Calculations with r2SCAN+rVV10 in the unnamed code gave the work function and energy above the bulk of 6 sheets that contain tantalum, which are listed in the table.

```
crystal,form,work function (eV),energy above the bulk (J/m²)
Ti2TaSe6,single layer,5.157,0.353
TaWMoS6,single layer,5.924,0.390
TaWS4,3 layers,6.044,0.399
TaMoSe4,2 layers,5.669,0.424
TaSnSe4,single layer,5.386,0.310
TaFeSe4,single layer,5.017,0.344
```

The energy above the bulk was highest for TaMoSe4, with 0.424 J/m², and lowest for TaSnSe4, with 0.310 J/m². A larger work function tended to go with a higher energy above the bulk. An exception appeared between TaWMoS6 and TaMoSe4. The work function was 5.924 eV for TaWMoS6 and 5.669 eV for TaMoSe4, but the energy above the bulk was 0.390 J/m² and 0.424 J/m², so the energy above the bulk of TaWMoS6 was lower.